## In-plane Young's modulus and mean nearest-neighbour distance for a set of single layers

The in-plane Young's modulus and mean nearest-neighbour distance listed here for 13 single layers are calculated values (PBEsol, VASP).

| crystal | in-plane Young's modulus (N/m) | mean nearest-neighbour distance (Å) |
|---|---|---|
| VSbC2 | 132 | 1.99 |
| PtO2 | 138 | 2.03 |
| NbSbC2 | 131 | 2.09 |
| TaSbC2 | 139 | 2.09 |
| HfSeO | 120 | 2.29 |
| NiBr2 | 49 | 2.50 |
| PdTe2 | 37 | 2.58 |
| AlTe | 22 | 2.61 |
| SnPbAs2 | 52 | 2.65 |
| Pb2SeS | 48 | 2.73 |
| GeSnTe2 | 41 | 2.80 |
| Bi | 26 | 2.97 |
| BaIBr | 12 | 3.27 |

TaSbC2 has the highest in-plane Young's modulus in the table (139 N/m), and BaIBr has the lowest in-plane Young's modulus (12 N/m). Sorting by in-plane Young's modulus roughly reverses the order by mean nearest-neighbour distance, with smaller mean nearest-neighbour distances mostly among crystals of higher in-plane Young's modulus.

Not every pair fits. Although the in-plane Young's modulus of GeSnTe2 is higher than that of AlTe (41 N/m, 22 N/m), its mean nearest-neighbour distance, 2.80 Å, is larger than the 2.61 Å of AlTe. Mean in-plane Young's modulus: 134 N/m for the 3 crystals that contain carbon, 54 N/m for the remaining ones.